Using TPSS as implemented in VASP 6.6.1, the transverse speed of sound, shear modulus, bulk modulus and Poisson's ratio were computed for 7 crystals that contain aluminium. The table summarizes these values.

```
crystal,structure,transverse speed of sound (km/s),shear modulus (GPa),bulk modulus (GPa),Poisson's ratio
AlP,zinc blende,4.56,48,85.80,0.2631
AlSb,zinc blende,2.68,30,51.73,0.2601
Al4SbAs3,P-43m,3.14,37,64.70,0.2575
AlAs,zinc blende,3.35,41,70.60,0.2573
AlGaSbP,Pmm2,2.98,37,62.37,0.2523
AlN,zinc blende,6.13,121,200.65,0.2486
AlN,NiAs type,6.76,182,246.86,0.2041
```

Sorting the crystals by bulk modulus gives exactly the same order as sorting them by transverse speed of sound, without exception.